# Maximum zone-centre phonon frequency without LO shift, density of states near the Fermi level, phonon-limited resistivity at 300 K and Drude plasma energy in crystals that contain silicon

The table lists the maximum zone-centre phonon frequency without LO shift, density of states near the Fermi level, phonon-limited resistivity at 300 K and Drude plasma energy of 7 crystals that contain silicon. All values were calculated with PBEsol in the unnamed plane-wave code.

```
crystal           max. phonon at Γ, no LO shift (cm⁻¹)  DOS within 0.2 eV of the Fermi level (states/eV per atom)  resistivity from phonons at 300 K (μΩ cm)  Drude plasma energy (eV)
ZrTaSi (P4/nmm)                                 357.82                                                      0.446                                         16                       4.1
Pt2Si (I4/mmm)                                  340.83                                                      0.248                                          4                       7.2
V2Si3Ge (Amm2)                                  382.23                                                      0.414                                         11                       4.7
NiPdSi4 (P4/mmm)                                368.46                                                      0.326                                         19                       5.5
NiSi2 (fluorite)                                330.89                                                      0.297                                         11                       5.5
ZrSi2 (Fddd)                                    378.08                                                      0.329                                         13                       5.4
Ir3Si2 (P-3m1)                                  388.41                                                      0.204                                          4                       6.4
```

The density of states near the Fermi level and the phonon-limited resistivity at 300 K tend to rise together. A higher density of states near the Fermi level usually goes with a higher phonon-limited resistivity at 300 K. An exception is V2Si3Ge. Its density of states near the Fermi level of 0.414 states/eV per atom is higher than the 0.326 states/eV per atom of NiPdSi4. Its phonon-limited resistivity at 300 K of 11 μΩ cm is lower than the 19 μΩ cm of NiPdSi4.